# Table of density, shear modulus and bulk modulus for crystals that contain gallium

For 9 crystals that contain gallium I calculated the density, shear modulus and bulk modulus with SevenNet-l3i5, using SevenNet, and collected the results below.

| crystal | density (g/cm³) | shear modulus (GPa) | bulk modulus (GPa) |
|---|---|---|---|
| Al2Ga3InP6 (Pm) | 3.6 | 38.79 | 72 |
| Al3Ga3As2P4 (Pmm2) | 3.6 | 36.90 | 75 |
| Al4GaAs5 (R3m) | 3.9 | 30.59 | 63 |
| Sc3AlGa4O12 (R3) | 5.0 | 75.49 | 188 |
| ScAlGaN3 (Cmcm) | 5.0 | 123.54 | 217 |
| AlGa3In2Sb6 (Cm) | 5.1 | 15.80 | 33 |
| AlGa2Cd3Bi3Te3 (Cm) | 6.0 | 11.49 | 35 |
| Ga2InSbN4 (P-42m) | 6.3 | 34.19 | 145 |
| LuGa2BiO6 (P-3m1) | 7.9 | 59.01 | 162 |

Of all the crystals here, AlGa2Cd3Bi3Te3 has the lowest shear modulus, 11.49 GPa, and ScAlGaN3 the highest, 123.54 GPa. On the whole, shear modulus goes up with bulk modulus: where the bulk modulus is higher, the shear modulus tends to be higher too. Compare Ga2InSbN4 and Al2Ga3InP6: Ga2InSbN4 has a bulk modulus of 145 GPa and Al2Ga3InP6 one of 72 GPa, so Ga2InSbN4 has the higher bulk modulus. Its shear modulus is lower, though: 34.19 GPa for Ga2InSbN4, 38.79 GPa for Al2Ga3InP6. Whether all of these crystals can be made is not something these calculations show. A few exist only on paper.